### Films with (100) faces that contain tellurium: band gap and ionisation energy

The table lists band gap and ionisation energy for 8 films with (100) faces that contain tellurium. All values were obtained from PBEsol calculations in Quantum ESPRESSO.

```
crystal            crystal structure    film  band gap (eV)  ionisation energy (eV)
Zn5Te4Se(100)                   Imm2   8.5 Å            1.8                    5.26
MgZnHg3Te5(100)                 Imm2   4.5 Å            1.5                    5.20
ZnCdHgTe3(100)                  Imm2   6.7 Å            1.1                    5.04
Cd2Hg3Te3Se2(100)               Imm2   6.8 Å            0.8                    5.01
Sc2GeTe3Se(100)                 Imm2   5.7 Å            0.6                    4.83
Cd2TeSe(100)                  P4/nmm   4.2 Å            0.5                    4.66
Sc2GeTe4(100)                  I-4m2  11.7 Å            0.4                    4.84
Sc2GeTe2Se2(100)                Imm2  11.2 Å            0.4                    4.61
```

With 5.26 eV, the ionisation energy of Zn5Te4Se(100) is the highest in the set. At the other end, Sc2GeTe2Se2(100) has 4.61 eV. Crystals with a larger band gap tend to have a higher ionisation energy as well. An exception is Cd2TeSe(100), whose band gap of 0.5 eV exceeds that of Sc2GeTe4(100) (0.4 eV), yet whose ionisation energy (4.66 eV) is lower than that of Sc2GeTe4(100) (4.84 eV). Crystals that contain zinc (3 in total) have a mean ionisation energy of 5.17 eV, against 4.79 eV for the others.